Using RPBE within GPAW, we calculated the degree of spin polarisation near the Fermi level and volume per atom of 10 crystals of two elements. The results are collected in the table.

| crystal | structure | degree of spin polarisation (%) | volume per atom (Å³) |
|---|---|---|---|
| AlFe | CsCl type | 78 | 12.3 |
| AlFe3 | Fm-3m | 49 | 12.3 |
| Fe3Ge | Fm-3m | 29 | 12.2 |
| GaFe3 | Fm-3m | 54 | 12.5 |
| Fe3Pt | Cu3Au type | 74 | 13.5 |
| VPd3 | Cu3Au type | 85 | 15.2 |
| FeSn2 | P4/mmm | 38 | 21.3 |
| FeCo | CsCl type | 53 | 11.9 |
| Ga2Fe | P4/mmm | 17 | 15.6 |
| FePt | CsCl type | 80 | 14.7 |

Among the crystals considered, VPd3 has the highest degree of spin polarisation near the Fermi level (85 %), while Ga2Fe has the lowest (17 %). Within this table, no clear relation between the degree of spin polarisation near the Fermi level and the volume per atom is apparent.

A slight overestimation of volume is typical of RPBE, which leads to densities marginally below measured values.